Results for crystals that contain sulfur: minimum direct gaps

The values in this table come from PBE+D3(BJ) calculations in GPAW 26.7.0 and cover the minimum direct gaps of 13 crystals that contain sulfur. A relaxation with r2SCAN precedes these calculations and supplies the crystal structures. The mean atomic mass in the table follows from the formula and is not a calculated result.

```
crystal      structure  minimum direct gap (eV)  mean atomic mass (u)
Cd3TeSeS          Imm2                    0.500                    96
Cd5PbS6             Cm                    1.659                    80
Cd5HgS6             Cm                    0.796                    80
Sn2TeS3             C2                    1.564                    77
Zn2CdSeS2         P3m1                    0.713                    64
AgGaS2           I-42d                    1.089                    60
Ag3PS4          Pmn2_1                    1.156                    60
KInS2             R-3m                    2.138                    55
ZnS               P3m1                    2.167                    49
Mg3Zn3Cd2S8       Cmm2                    2.178                    47
AlGaS3              Cc                    2.275                    39
Na4SeS          P4/mmm                    2.292                    34
GeS2O6          P2_1/c                    3.324                    26
```

- The minimum direct gap ranges from 0.500 eV for Cd3TeSeS to 3.324 eV for GeS2O6.
- A larger minimum direct gap tends to go with a lower mean atomic mass in this table.
- The tendency does not hold between Cd5PbS6 and AgGaS2: the minimum direct gap is 1.659 eV for Cd5PbS6 and 1.089 eV for AgGaS2, but the mean atomic mass is 80 u for Cd5PbS6 and 60 u for AgGaS2, so Cd5PbS6 has the higher mean atomic mass.
- Among the 5 crystals that contain cadmium, the mean minimum direct gap is 1.169 eV, against 2.001 eV for all other entries.